## Table of ionisation energy, surface energy and minimum direct gap for films that contain tellurium

Listed are 9 films that contain tellurium with their ionisation energy, surface energy and minimum direct gap, as calculated by LDA in VASP.

| crystal | crystal structure | film | ionisation energy (eV) | surface energy (J/m²) | minimum direct gap (eV) |
|---|---|---|---|---|---|
| MgSnTeS(11-20) | R3m | 6.1 Å | 5.05 | 0.462 | 1.63 |
| CaTe(110) | rock salt | 8.9 Å | 4.56 | 0.750 | 1.62 |
| ZnCdTeSe(11-20) | R3m | 8.4 Å | 5.58 | 0.269 | 1.46 |
| Pb2TeSe(11-20) | R-3m | 4.4 Å | 4.91 | 0.344 | 1.24 |
| CdTe(10-10) | wurtzite | 11.8 Å | 5.39 | 0.314 | 1.19 |
| Ga2GeTe(11-20) | R3m | 8.3 Å | 4.84 | 0.612 | 0.73 |
| Ge2SnTe2Se(11-20) | P3m1 | 4.1 Å | 4.77 | 0.362 | 0.71 |
| InCuTe2(110) | I-42d | 6.5 Å | 4.97 | 0.441 | 0.63 |
| Hg2TeS(11-20) | R3m | 8.7 Å | 5.28 | 0.203 | 0.61 |

At the ends of the range of the ionisation energy stand ZnCdTeSe(11-20) (5.58 eV) and CaTe(110) (4.56 eV). A higher surface energy mostly goes with a lower ionisation energy. One departure from this is found for MgSnTeS(11-20) compared with Pb2TeSe(11-20). The surface energy is higher for MgSnTeS(11-20) (0.462 J/m² against 0.344 J/m²), but the ionisation energy is higher (5.05 eV against 4.91 eV).